What follows is a table of Young's modulus, elastic constant C11 and mean nearest-neighbour distance for 8 crystals that contain barium, computed with r2SCAN in VASP 6.6.1.

```
crystal           structure  Young's modulus (GPa)  C11 (GPa)  mean nearest-neighbour distance (Å)
BaSi2                P4_332                  94.91      95.32                                2.765
BaCaZr2O6            P4/mmm                 220.29     332.31                                2.237
Ba2TiPbO6             Fm-3m                 223.10     268.31                                2.183
BaPbO3     cubic perovskite                 177.68     234.25                                2.338
Ba2CoWO6              Fm-3m                 118.49     161.51                                2.140
BaAuBi             P6_3/mmc                  61.22     100.20                                3.129
Ba2YNbO6              Fm-3m                 214.09     293.47                                2.219
BaSi2                P4_132                  94.76      94.82                                2.765
```

There is a tendency for a larger mean nearest-neighbour distance to go with a lower Young's modulus. It is a tendency, not a strict rule. The tendency does not hold for BaCaZr2O6 and Ba2CoWO6. Although BaCaZr2O6 has a larger mean nearest-neighbour distance (2.237 Å against 2.140 Å), its Young's modulus (220.29 GPa) is higher than that of Ba2CoWO6 (118.49 GPa).